## Computed outward shift of the neighbours and density of states near the Fermi level for carbon vacancies in crystals that contain carbon

In VASP, with PBE, the outward shift of the neighbours and density of states near the Fermi level were calculated for 9 carbon vacancies in crystals that contain carbon, and the table reports the results.

| crystal | crystal structure | defect | mean outward shift of neighbours (Å) | DOS within 0.4 eV of the Fermi level (states/eV per atom) |
|---|---|---|---|---|
| ZrTa5C6 | P-3m1 | C vacancy (site 3 of 3), cell of 35 atoms | 0.109 | 0.302 |
| Ti4CN3 | P4/mmm | C vacancy, cell of 31 atoms | 0.085 | 0.392 |
| Ti3Nb3Al2C4 | P-3m1 | C vacancy (next to 6 Nb), cell of 47 atoms | 0.022 | 0.355 |
| ZrTaC2 | R-3m | C vacancy, cell of 27 atoms | 0.088 | 0.268 |
| BaHfCCl | R3m | C vacancy, cell of 27 atoms | 0.145 | 0.447 |
| W2C | Pbcn | C vacancy, cell of 23 atoms | −0.056 | 0.497 |
| ZrHf7C8 | P4/mmm | C vacancy (site 2 of 4), cell of 31 atoms | 0.071 | 0.190 |
| ZrTa2C3 | Pmmm | C vacancy (site 1 of 4), cell of 23 atoms | 0.084 | 0.279 |
| HfTi2CN2 | P3m1 | C vacancy, cell of 23 atoms | 0.069 | 0.374 |

At 0.497 states/eV per atom, the density of states near the Fermi level of the C vacancy in W2C is the highest in the set. That of the C vacancy in ZrHf7C8, 0.190 states/eV per atom, is the lowest. Across this set, the outward shift of the neighbours does not follow the density of states near the Fermi level in any clear way. Averaged over the 4 crystals that contain zirconium, the density of states near the Fermi level comes to 0.260 states/eV per atom. For the others the mean is 0.413 states/eV per atom.